Below you'll find the outward shift of the neighbours, maximum shift of a host atom and defect formation energy of 15 point defects in crystals that contain indium. Everything was calculated in SevenNet 0.13.0 at the SevenNet-0 level.

```
crystal     crystal structure                                               defect  mean outward shift of neighbours (Å)  max. shift of a host atom (Å)  defect formation energy (eV)
InAs              zinc blende                         As vacancy, cell of 31 atoms                                 -0.46                            0.5                          1.43
In3AsP2                 I-4m2                         As vacancy, cell of 29 atoms                                 -0.44                            0.4                          1.64
InBP2                     R3m                         In vacancy, cell of 27 atoms                                 -0.38                            0.8                         -2.72
Al3InAs3P                  Pm                  Al-on-In antisite, cell of 32 atoms                                 -0.15                            0.1                         -0.66
Ga3InN4                  P3m1            N vacancy (site 3 of 4), cell of 31 atoms                                 -0.07                            0.2                          2.97
ScIn3              Cu3Au type                         Sc vacancy, cell of 31 atoms                                 -0.04                            0.0                          0.22
Ca2In8Ag               P4/mmm           In vacancy (site 1 of 3), cell of 32 atoms                                 -0.02                            0.1                          0.60
Sc5In2N7                 C2/m  N vacancy (next to 1 In and 5 Sc), cell of 41 atoms                                  0.05                            0.3                          3.44
In2CdO4                spinel                         Cd vacancy, cell of 27 atoms                                  0.08                            0.1                          5.01
Ti4AlInN2               P-6m2           Ti vacancy (site 1 of 2), cell of 31 atoms                                  0.08                            0.1                          3.31
Sc3InN4                  R-3m           Sc vacancy (site 2 of 2), cell of 31 atoms                                  0.13                            0.1                          7.10
ScGa2InO6                  R3                         Sc vacancy, cell of 39 atoms                                  0.16                            0.2                         12.64
AlIn2Cu3O6               C2/m                         In vacancy, cell of 35 atoms                                  0.19                            0.3                          4.38
InCuO2               P6_3/mmc                         In vacancy, cell of 31 atoms                                  0.21                            0.3                          5.67
AlInO3                    R32                         Al vacancy, cell of 39 atoms                                  0.26                            0.3                         10.86
```

The largest outward shift of the neighbours in the table belongs to the Al vacancy in AlInO3, at 0.26 Å, and the smallest to the As vacancy in InAs, at -0.46 Å. Roughly speaking, crystals with a higher defect formation energy tend to have a larger outward shift of the neighbours too. It doesn't hold for the As vacancy in InAs compared with the Al-on-In antisite in Al3InAs3P. Its defect formation energy is higher (1.43 eV against -0.66 eV), yet its outward shift of the neighbours, at -0.46 Å, is smaller than that of the Al-on-In antisite in Al3InAs3P, at -0.15 Å. The As vacancy in In3AsP2 and the Sc vacancy in ScIn3 don't follow it either: the As vacancy in In3AsP2 has the higher defect formation energy, 1.64 eV to 0.22 eV for the Sc vacancy in ScIn3, but an outward shift of the neighbours of -0.44 Å, which is smaller than the -0.04 Å of the Sc vacancy in ScIn3. Averaged over the 3 crystals that contain arsenic, outward shift of the neighbours comes to -0.35 Å. For all the others it's 0.05 Å.